The values below are calculated, not measured. They give the densities of states near the Fermi level of 17 crystals that contain niobium, from LDA runs in Quantum ESPRESSO 7.5. The structures used here come from an earlier relaxation with PBE+D3(BJ). The mean atomic mass needs no calculation. The formula fixes it.

<table>
<tr><th>crystal</th><th>mean atomic mass (u)</th><th>DOS within 0.2 eV of the Fermi level (states/eV per atom)</th></tr>
<tr><td>NbSeS (R3m)</td><td>68</td><td>0.891</td></tr>
<tr><td>NbMoS4 (P-6m2)</td><td>53</td><td>0.432</td></tr>
<tr><td>NbSbCl8 (C2/m)</td><td>50</td><td>0.267</td></tr>
<tr><td>NbWTe2Se2 (P3m1)</td><td>115</td><td>0.591</td></tr>
<tr><td>NbMoSe4 (P-6m2)</td><td>84</td><td>0.471</td></tr>
<tr><td>NbReTe2S2 (P-6m2)</td><td>100</td><td>1.010</td></tr>
<tr><td>NbSeS (P6_3mc)</td><td>68</td><td>0.912</td></tr>
<tr><td>NbMoO4 (Cm)</td><td>42</td><td>0.341</td></tr>
<tr><td>NbWS4 (P-6m2)</td><td>67</td><td>0.423</td></tr>
<tr><td>NbTeSe (P-6m2)</td><td>100</td><td>1.075</td></tr>
<tr><td>NbSbP2I2 (P-6m2)</td><td>88</td><td>0.691</td></tr>
<tr><td>NbTeS (P-3m1)</td><td>84</td><td>0.594</td></tr>
<tr><td>NbPt2Te6 (C2/m)</td><td>139</td><td>0.738</td></tr>
<tr><td>NbSeS (P-3m1)</td><td>68</td><td>0.889</td></tr>
<tr><td>NbPt2S6 (C2/m)</td><td>75</td><td>0.562</td></tr>
<tr><td>NbS2 (P6_3mc)</td><td>52</td><td>0.561</td></tr>
<tr><td>NbMoSeS3 (P3m1)</td><td>61</td><td>0.452</td></tr>
</table>

The density of states near the Fermi level is highest for NbTeSe (1.075 states/eV per atom) and lowest for NbSbCl8 (0.267 states/eV per atom). Crystals with a higher density of states near the Fermi level mostly have a higher mean atomic mass as well. There are exceptions. Compare NbSeS (P6_3mc) and NbWTe2Se2: density of states near the Fermi level 0.912 states/eV per atom and 0.591 states/eV per atom, mean atomic mass 68 u and 115 u. Here the crystal with the higher density of states near the Fermi level has the lower mean atomic mass, against the trend. Split the table in two. The 4 crystals that contain molybdenum have a mean density of states near the Fermi level of 0.424 states/eV per atom. The remaining ones average 0.708 states/eV per atom. These calculations do not show whether all of these crystals can be made. Some of them exist only on paper.